Maximum shift of a host atom, outward shift of the neighbours and gap between filled and empty levels of point defects in crystals that contain oxygen

Given below are maximum shift of a host atom, outward shift of the neighbours and gap between filled and empty levels of 15 point defects in crystals that contain oxygen, as calculated with PBEsol using VASP.

| crystal | crystal structure | defect | max. shift of a host atom (Å) | mean outward shift of neighbours (Å) | gap between filled and empty levels (eV) |
|---|---|---|---|---|---|
| SiO2 | C2 | O vacancy (site 4 of 5), cell of 35 atoms | 0.316 | -0.28 | 4.68 |
| HfSiO4 | F-43m | O vacancy, cell of 23 atoms | 0.307 | -0.31 | 3.71 |
| BiAsO4 | I4_1/a | O vacancy, cell of 23 atoms | 0.226 | -0.20 | 2.65 |
| Ga2O3 | C2/m | O vacancy (site 2 of 3), cell of 29 atoms | 0.361 | -0.04 | 1.95 |
| Ti2MnSnO6 | R3 | Mn-on-Sn antisite, cell of 40 atoms | 0.294 | -0.15 | 1.02 |
| ScAlGaInO6 | R3 | Ga vacancy, cell of 39 atoms | 0.360 | 0.23 | 0.02 |
| Ti3PbO8 | Cmmm | Ti vacancy (site 1 of 2), cell of 23 atoms | 0.372 | 0.23 | 0.00 |
| MgAl2O4 | Imma | Mg vacancy, cell of 27 atoms | 0.091 | 0.08 | 0.00 |
| ScAl2InO6 | R3 | Al vacancy (site 1 of 2), cell of 39 atoms | 0.263 | 0.22 | 0.00 |
| HfTiO4 | P2_12_12 | Ti vacancy, cell of 23 atoms | 0.369 | 0.19 | 0.00 |
| BSbO4 | I-4 | B vacancy, cell of 23 atoms | 0.707 | 0.28 | 0.00 |
| HfTi2GeO8 | Pmmm | O vacancy (next to 2 Ge and 1 Ti), cell of 35 atoms | 0.210 | 0.11 | 0.00 |
| ZrMnO3 | R3c | Zr-on-Mn antisite, cell of 40 atoms | 0.075 | -0.03 | 0.00 |
| AlInCu2O4 | P-3m1 | In vacancy, cell of 31 atoms | 0.203 | 0.09 | 0.00 |
| WO3 | P4/mmm | W vacancy, −0.5% biaxial strain in the (001) plane, cell of 31 atoms | 0.212 | -0.06 | 0.00 |

A larger gap between filled and empty levels mostly goes with a smaller outward shift of the neighbours here. Compare the Ga vacancy in ScAlGaInO6 (gap between filled and empty levels 0.02 eV, outward shift of the neighbours 0.23 Å) with the Mg vacancy in MgAl2O4 (gap between filled and empty levels 0.00 eV, outward shift of the neighbours 0.08 Å). The Ga vacancy in ScAlGaInO6 has the larger gap between filled and empty levels, yet the larger outward shift of the neighbours. At 0.28 Å, the outward shift of the neighbours of the B vacancy in BSbO4 is the largest in the table. The smallest is that of the O vacancy in HfSiO4, at -0.31 Å. Averaged over the 3 crystals that contain indium, the outward shift of the neighbours is 0.18 Å. Over the remaining crystals it is -0.01 Å.